Computed density, volume per atom and net spin moment per atom for a set of crystals that contain molybdenum

I calculated the density, volume per atom and net spin moment per atom of 8 crystals that contain molybdenum with rVV10, using the unnamed code, and the values are collected below.

```
crystal   structure  density (g/cm³)  volume per atom (Å³)  net moment per atom (μB)
MoTe2          Pa-3              7.3                 26.67                     0.673
MoCl3          C2/m              3.7                 22.73                     0.000
IrMoSe4        P2/m              7.7                 21.74                     0.233
MoSe2          Pa-3              6.6                 21.45                     0.670
V3MoSe8       P-6m2              5.8                 21.14                     0.234
ZrMoS4         P2/m              4.3                 20.42                     0.121
TiVMo2S8        P-1              4.1                 18.41                     0.082
VMoO5          P4/n              4.0                 13.32                     0.141
```

- The largest net spin moment per atom I found is that of MoTe2 (0.673 μB). The smallest net spin moment per atom is that of MoCl3 (0.000 μB).
- As a tendency, I see a higher density in the crystals whose net spin moment per atom is larger.
- MoSe2 and IrMoSe4 go against this. MoSe2 has the larger net spin moment per atom of the two (0.670 μB against 0.233 μB), but its density of 6.6 g/cm³ is lower than the 7.7 g/cm³ of IrMoSe4.
- IrMoSe4 and V3MoSe8 are almost equal in net spin moment per atom, at 0.233 μB and 0.234 μB. Their densities, 7.7 g/cm³ and 5.8 g/cm³, are clearly apart.